Listed below are the Young's modulus, longitudinal speed of sound and minimum direct gap of 10 crystals of four elements, each of them calculated at the PBEsol level with VASP.

<table>
<tr><th>crystal</th><th>Young's modulus (GPa)</th><th>longitudinal speed of sound (km/s)</th><th>minimum direct gap (eV)</th></tr>
<tr><td>ScAlGa2N4 (Cmmm)</td><td>369.78</td><td>8.6</td><td>0.490</td></tr>
<tr><td>LuScIn2N4 (P2/m)</td><td>262.95</td><td>6.2</td><td>1.982</td></tr>
<tr><td>NaLaHf2O6 (P4/mmm)</td><td>227.42</td><td>6.3</td><td>3.697</td></tr>
<tr><td>MgScGaO4 (R3m)</td><td>181.03</td><td>7.8</td><td>3.279</td></tr>
<tr><td>ZrHfGe2O8 (P-4m2)</td><td>156.61</td><td>6.5</td><td>3.238</td></tr>
<tr><td>Be2InCuS4 (I-42m)</td><td>104.77</td><td>6.0</td><td>1.651</td></tr>
<tr><td>Na2MgZnAs2 (P-4m2)</td><td>58.45</td><td>4.3</td><td>0.521</td></tr>
<tr><td>Rb2KAsF6 (Fm-3m)</td><td>26.76</td><td>3.7</td><td>4.492</td></tr>
<tr><td>KSrIn3P4 (P-43m)</td><td>24.17</td><td>3.8</td><td>0.379</td></tr>
<tr><td>HfTiSe2S2 (C2)</td><td>19.07</td><td>2.3</td><td>1.659</td></tr>
</table>

For the crystals considered here, knowing the minimum direct gap says little about the Young's modulus, as no consistent relation between them can be seen. Of all the crystals listed, Rb2KAsF6 shows the largest minimum direct gap (4.492 eV), while the smallest minimum direct gap belongs to KSrIn3P4 (0.379 eV). The 3 crystals that contain oxygen have a mean minimum direct gap of 3.405 eV, while the remaining ones have a mean of 1.596 eV.